Calculated values only: maximum atomic spin moment and degree of spin polarisation near the Fermi level of 7 crystals of space group P6/mmm, obtained with FLEUR MaX-R8.1 at the LDA level. Structures used here were first relaxed at the PBE level.

```json
[
  {"crystal": "LaCo5", "max. spin moment of an atom (μB)": 1.458, "degree of spin polarisation (%)": 76.58},
  {"crystal": "MnB2", "max. spin moment of an atom (μB)": 1.708, "degree of spin polarisation (%)": 2.15},
  {"crystal": "FeGe", "max. spin moment of an atom (μB)": 1.306, "degree of spin polarisation (%)": 59.77},
  {"crystal": "PrRu3C2", "max. spin moment of an atom (μB)": 1.813, "degree of spin polarisation (%)": 83.11},
  {"crystal": "ScFe5", "max. spin moment of an atom (μB)": 1.860, "degree of spin polarisation (%)": 1.33},
  {"crystal": "PrCu3C2", "max. spin moment of an atom (μB)": 2.062, "degree of spin polarisation (%)": 73.06},
  {"crystal": "PrRh3C2", "max. spin moment of an atom (μB)": 2.010, "degree of spin polarisation (%)": 81.85}
]
```

For these entries, maximum atomic spin moment and degree of spin polarisation near the Fermi level appear unrelated. Splitting the table, the 3 crystals that contain praseodymium give a mean degree of spin polarisation near the Fermi level of 79.34 %, and the remaining ones 34.96 %.